# Crystals of space group C2 that contain phosphorus: mean nearest-neighbour distance and density

Calculations with PET-OMat-S in UPET 0.3.1 provided the mean nearest-neighbour distance and density for the 12 crystals of space group C2 that contain phosphorus in the following table.

```
crystal     mean nearest-neighbour distance (Å)  density (g/cm³)
Cd2Sn2As3P                                2.610             5.19
Ga2In4As5P                                2.562             5.13
Nb4AsP3                                   2.556             6.75
Ta4AsP3                                   2.540            11.34
Al6Sb2As3P                                2.496             3.64
Zn2Ge2Sb3P                                2.495             5.16
Cd2Ge2As3P                                2.471             5.09
Mg2Si2As3P                                2.387             3.21
AlGa2P3                                   2.382             3.44
Zn2Ge2AsP3                                2.377             4.35
MgBe3Ge4P8                                2.240             3.23
MnCrP8                                    2.222             4.04
```

There is a tendency for the density to be higher where the mean nearest-neighbour distance is larger. This does not hold for Mg2Si2As3P and MnCrP8. The mean nearest-neighbour distance of Mg2Si2As3P is larger (2.387 Å against 2.222 Å), while its density is lower (3.21 g/cm³ against 4.04 g/cm³). In the data for Cd2Sn2As3P and Ta4AsP3, too, the tendency does not hold. The mean nearest-neighbour distance is larger for Cd2Sn2As3P (2.610 Å) than for Ta4AsP3 (2.540 Å), yet the density of Cd2Sn2As3P is lower, with 5.19 g/cm³ against 11.34 g/cm³.